Below are 10 crystals that contain nitrogen. Their density and volume per atom were calculated with r2SCAN. The program was VASP 6.6.1.

| crystal | structure | density (g/cm³) | volume per atom (Å³) |
|---|---|---|---|
| Hf2N2O | Cc | 10.72 | 12.4 |
| Zr4CN2 | I-4m2 | 6.75 | 14.2 |
| Y2ScAl2InN6 | C2/m | 5.57 | 11.8 |
| Zr2CN | Pmmn | 6.89 | 12.6 |
| ScGaN2 | P3m1 | 4.57 | 13.0 |
| Sc4InN5 | I4/m | 5.17 | 11.7 |
| MgAl2N2F2 | F-43m | 3.15 | 10.9 |
| ZrTi6C2N5 | Cm | 5.53 | 10.1 |
| ZrNb2CN2 | P3m1 | 7.71 | 11.4 |
| AgCSN | P6_3mc | 3.05 | 22.6 |

Sort the crystals by density. The volume per atom then follows no clear trend. To get the density, divide the mean atomic mass by the volume per atom. Take the mass in u and the volume in Å³. The factor 1.6605 then converts the result to g/cm³. Hf2N2O has the highest density, with 10.72 g/cm³. AgCSN has the lowest, with 3.05 g/cm³.